The table lists the density of states near the Fermi level and defect formation energy of 7 point defects in crystals that contain molybdenum, all calculated with PBE in the unnamed code.

```
crystal      crystal structure                                                                                 defect  DOS within 0.4 eV of the Fermi level (states/eV per atom)  defect formation energy (eV)
V2Mo8Si3Ge3                 C2                                            Mo vacancy (13-fold site), cell of 31 atoms                                                       0.68                          1.58
TiNbMo2                   C2/m                                                           Mo vacancy, cell of 31 atoms                                                       1.10                          3.17
Ti3MoSi8                  Imm2                                             Ti vacancy (site 2 of 2), cell of 35 atoms                                                       0.39                          2.14
TaW2Mo2N5                P-6m2                                                           Mo vacancy, cell of 39 atoms                                                       0.44                         -0.71
Ru6WMo                    Amm2  Ru vacancy (site 1 of 4), −4.5% biaxial strain in the (11-20) plane, cell of 31 atoms                                                       0.91                          1.57
TaW2MoN4                  P3m1                                                     W-on-Mo antisite, cell of 32 atoms                                                       0.34                          0.22
MoC                    WC type                                                            C vacancy, cell of 35 atoms                                                       0.28                          1.65
```

Plot defect formation energy against density of states near the Fermi level for this set and you get a scatter without an obvious trend.

All defects here are neutral. Their energies are for atoms exchanged with the pure elements.